## Mean nearest-neighbour distance and formation energy for a set of crystals that contain tin

For 14 crystals that contain tin, the mean nearest-neighbour distance and formation energy were calculated with PBEsol, using VASP, and are given below. The column of mean atomic mass was derived from the formulas alone.

| crystal | structure | mean atomic mass (u) | mean nearest-neighbour distance (Å) | formation energy (eV/atom) |
|---|---|---|---|---|
| CuAu3Sn4 | Pmma | 141 | 2.739 | -0.16 |
| CdSn3Te4 | P-43m | 122 | 2.928 | -0.01 |
| CoPtSn4 | P4/mmm | 121 | 2.691 | -0.31 |
| LaPdSn | P-62m | 121 | 2.928 | -0.97 |
| SiGeSn2Te8 | P-42m | 113 | 2.688 | 0.06 |
| Sn4Te2SeS | C2/m | 105 | 2.969 | -0.36 |
| Sn7TeSe6 | C2/m | 102 | 2.975 | -0.42 |
| Mn3Fe3GeSn | P-6m2 | 65 | 2.486 | 0.01 |
| Hf2SnO6 | I4/mmm | 64 | 2.182 | -2.91 |
| Ba2RuSnO6 | Fm-3m | 59 | 2.186 | -2.03 |
| Cd2SnO4 | Imma | 58 | 2.120 | -1.39 |
| Si3Ge2Sn | P3m1 | 58 | 2.427 | 0.09 |
| Al8Sn3C3 | C2/m | 43 | 2.151 | 0.22 |
| Si7Sn | R-3m | 39 | 2.386 | 0.07 |

The largest mean nearest-neighbour distance in the table, 2.975 Å, was found for Sn7TeSe6. The smallest, 2.120 Å, was found for Cd2SnO4. The mean nearest-neighbour distance tended to follow the mean atomic mass. Crystals whose mean atomic mass was higher generally showed a larger mean nearest-neighbour distance. One counterexample was CuAu3Sn4, whose mean atomic mass of 141 u was higher than that of Sn7TeSe6, at 102 u. Its mean nearest-neighbour distance, 2.739 Å, was nevertheless smaller than the 2.975 Å found for Sn7TeSe6. The values for CoPtSn4 and Sn4Te2SeS did not follow the tendency either. The mean atomic mass was 121 u for CoPtSn4 and 105 u for Sn4Te2SeS, so it was higher for CoPtSn4, and yet the mean nearest-neighbour distance of CoPtSn4, at 2.691 Å, was smaller than the 2.969 Å of Sn4Te2SeS.